For 8 crystals of space group R3m, formation energies were computed with PBE+D3(BJ), using VASP 6.6.1, and are collected below. For reference, the mean atomic mass is read off the formula rather than calculated.

```
crystal      formation energy (eV/atom)  mean atomic mass (u)
InTe                              −0.27                121.21
In2PI                             −0.16                 96.88
ScSb3Te2Se                        −0.25                106.34
In2BiSbTe6                        −0.21                132.60
InAuNCl                            0.27                 90.31
In2Sb2Te5Se                       −0.21                119.01
BiSb3Te3Se3                       −0.22                119.40
ScBi3Te2Se                        −0.29                143.72
```

Range of formation energy: from −0.29 eV/atom for ScBi3Te2Se up to 0.27 eV/atom for InAuNCl. Sorting by formation energy roughly reverses the order by mean atomic mass, with a higher formation energy usually meaning a lower mean atomic mass. An exception is In2BiSbTe6 against ScSb3Te2Se. Its formation energy is higher (−0.21 eV/atom against −0.25 eV/atom), yet its mean atomic mass is higher (132.60 u against 106.34 u).